We calculated the Young's modulus, bulk modulus, Poisson's ratio and band gap for 10 crystals that contain silicon with r2SCAN+D3(BJ) in VASP. The results are given in the table.

```
crystal,structure,Young's modulus (GPa),bulk modulus (GPa),Poisson's ratio,band gap (eV)
MgSiAs2,I-42d,83.8,69,0.30,1.48
SiS2,Ibam,21.4,17,0.29,3.14
Si2Te3S,P1,15.9,13,0.29,1.03
SiBiTe3,P-31m,31.5,23,0.27,0.97
Sr2Si,antifluorite,50.1,33,0.24,0.51
ZrSiS4,P2/m,61.6,40,0.24,0.00
Zr3SiS8,P-3m1,61.2,39,0.24,0.00
ZrSi3S8,P-3m1,67.3,43,0.24,0.53
Ca2Si,antifluorite,69.7,41,0.22,0.76
Mg2Si,antifluorite,124.6,61,0.16,0.42
```

With only one element exchanged for its heavier group partner at each step, the band gap did not move consistently: Mg2Si 0.42 eV, Ca2Si 0.76 eV, Sr2Si 0.51 eV. Crystals with a higher Poisson's ratio mostly had a larger band gap as well, though the tendency was not strict. This did not hold for ZrSiS4 and Ca2Si. Although the Poisson's ratio was higher for ZrSiS4 (0.24) than for Ca2Si (0.22), the band gap of ZrSiS4 (0.00 eV) was smaller than that of Ca2Si (0.76 eV).